### Calculated layer spacing, electron affinity and ionisation energy for sheets that contain tellurium

Here are 9 sheets that contain tellurium with their layer spacing, electron affinity and ionisation energy. The values come from rVV10 calculations run in the unnamed plane-wave code.

| crystal | form | layer spacing (Å) | electron affinity (eV) | ionisation energy (eV) |
|---|---|---|---|---|
| Bi5SbTe9 | 2 layers | 10.399 | 4.7 | 5.2 |
| Sc4Te5Se | 2 layers | 10.145 | 5.0 | 5.4 |
| BiSbTeSe2 | parallel, Se over Te | 9.831 | 5.1 | 5.6 |
| Sc2TeSe2 | 2 layers | 9.652 | 4.7 | 5.8 |
| SiBiTe3 | 2 layers | 7.206 | 4.3 | 5.2 |
| WMoTe4 | 3 layers | 7.125 | 4.0 | 4.9 |
| MoTe2 | 4 layers | 7.120 | 4.1 | 4.9 |
| WTe2 | 3 layers | 7.117 | 3.8 | 4.8 |
| CrSiTe3 | 3 layers | 6.925 | 4.6 | 5.2 |

As a rule, though with exceptions, the layer spacing is larger where the electron affinity is larger. CrSiTe3 and WMoTe4 go against this. CrSiTe3 has the larger electron affinity of the two (4.6 eV against 4.0 eV), yet its layer spacing is smaller: 6.925 Å against 7.125 Å.

The 3 crystals that contain selenium have a mean layer spacing of 9.876 Å, the others one of 7.649 Å. Of all the crystals here, CrSiTe3 has the smallest layer spacing, 6.925 Å, and Bi5SbTe9 the largest, 10.399 Å.